The table lists the outward shift of the neighbours, maximum shift of a host atom, defect formation energy and maximum gap near the Fermi level of 10 point defects in crystals that contain sulfur, calculated with PBE+D3(BJ) in VASP 6.6.1.

| crystal | crystal structure | defect | mean outward shift of neighbours (Å) | max. shift of a host atom (Å) | defect formation energy (eV) | max. gap near the Fermi level (eV) |
|---|---|---|---|---|---|---|
| ZrSnS4 | P2/m | S vacancy (next to 1 Sn and 2 Zr), cell of 23 atoms | 0.37 | 0.387 | 1.7 | 0.223 |
| Sb2S3 | R-3m | S vacancy (6-fold site), cell of 34 atoms | −0.24 | 0.316 | 1.9 | 0.442 |
| Bi2Sb2Te3S3 | R3m | S vacancy (site 3 of 3), cell of 29 atoms | −0.15 | 0.153 | 1.8 | 0.285 |
| W2SeS3 | P3m1 | Se-on-W antisite (next to 3 S and 3 Se), cell of 24 atoms | 0.07 | 0.152 | 5.7 | 0.479 |
| Al2SeS | P-6m2 | S vacancy, +1.5% biaxial strain in the (0001) plane, cell of 31 atoms | −0.15 | 0.146 | 4.0 | 0.665 |
| Sn2Se3S | P3m1 | S-on-Sn antisite (next to 6 Se), cell of 24 atoms | −0.10 | 0.109 | 2.1 | 0.600 |
| W2Mo2Se5S3 | Pm | S vacancy (site 1 of 3), cell of 23 atoms | −0.05 | 0.106 | 3.6 | 0.561 |
| WSeS | P-3m1 | Se-on-S antisite, cell of 24 atoms | 0.03 | 0.027 | 0.6 | 0.739 |
| ZrHfS4 | P2/m | Zr-on-Hf antisite, cell of 24 atoms | 0.02 | 0.020 | 0.1 | 0.690 |
| WMo3Se2S6 | P-6m2 | W-on-Mo antisite (site 1 of 2), cell of 36 atoms | 0.00 | 0.005 | 0.2 | 0.786 |

Crystals with a larger maximum gap near the Fermi level mostly have a smaller maximum shift of a host atom. The tendency does not hold for the S vacancy in Al2SeS and the S vacancy in W2Mo2Se5S3. With a maximum gap near the Fermi level of 0.665 eV against 0.561 eV, the S vacancy in Al2SeS still has a maximum shift of a host atom of 0.146 Å, which is larger than the 0.106 Å of the S vacancy in W2Mo2Se5S3. Only neutral defects are considered. Their energies assume atoms are exchanged with the pure elements.